The following table summarises calculated surface energy, mean nearest-neighbour distance and work function for 8 films with (100) faces, obtained with PBEsol in VASP.

| crystal | crystal structure | film | surface energy (J/m²) | mean nearest-neighbour distance (Å) | work function (eV) |
|---|---|---|---|---|---|
| MgPb(100) | C2/m | 21.9 Å | 0.4 | 3.1398 | 3.785 |
| In2AgAsSe2(100) | I-4m2 | 6.4 Å | 0.5 | 2.5910 | 4.711 |
| BaIn2SiGe(100) | I4mm | 6.9 Å | 0.5 | 2.8687 | 3.746 |
| In(100) | I4/mmm | 5.0 Å | 0.6 | 3.2784 | 4.195 |
| LaCu2Ge2(100) | I4/mmm | 4.2 Å | 1.4 | 2.5240 | 3.957 |
| NiAs2(100) | Pnnm | 11.7 Å | 1.5 | 2.2913 | 4.787 |
| Co5Ru(100) | C2/m | 12.2 Å | 2.6 | 2.4329 | 5.120 |
| FeNi(100) | Pmmn | 5.0 Å | 2.7 | 2.3811 | 4.322 |

Of the crystals listed, FeNi(100) has the highest surface energy (2.7 J/m²), while the lowest surface energy belongs to MgPb(100) (0.4 J/m²). In these crystals, a higher surface energy generally goes along with a smaller mean nearest-neighbour distance. Comparing In(100) with In2AgAsSe2(100) shows a departure from the tendency: In(100) has the higher surface energy (0.6 J/m² versus 0.5 J/m²) but the larger mean nearest-neighbour distance (3.2784 Å versus 2.5910 Å). Taking the 3 crystals that contain indium as one group, their mean surface energy comes to 0.5 J/m², against 1.7 J/m² for all other crystals in the table.